### Table of formation energies for crystals of two elements

This entry collects formation energies for 10 crystals of two elements. The values come from RPA@r2SCAN calculations carried out in VASP. The crystal structures were relaxed beforehand with r2SCAN. The mean atomic mass given for each crystal follows from its formula alone.

| crystal | structure | formation energy (eV/atom) | mean atomic mass (u) |
|---|---|---|---|
| NbAg3 | Fm-3m | 0.363 | 104.1 |
| Cu3N | ReO3 type | 0.246 | 51.2 |
| Ga3Cu2 | P-3m1 | -0.059 | 67.3 |
| GaN | rock salt | -0.165 | 41.9 |
| PdTe | NiAs type | -0.339 | 117.0 |
| BP | wurtzite | -0.501 | 20.9 |
| MoP2 | C2/m | -0.505 | 52.6 |
| BP | zinc blende | -0.516 | 20.9 |
| NbB2 | P6/mmm | -0.735 | 38.2 |
| MgO | rock salt | -3.070 | 20.2 |

There is a broad tendency for the mean atomic mass and the formation energy to rise together, with some exceptions. PdTe does not follow this pattern: its mean atomic mass is higher than that of Cu3N (117.0 u against 51.2 u), yet its formation energy is lower (-0.339 eV/atom against 0.246 eV/atom). Of the crystals listed, NbAg3 has the highest formation energy (0.363 eV/atom) and MgO the lowest (-3.070 eV/atom).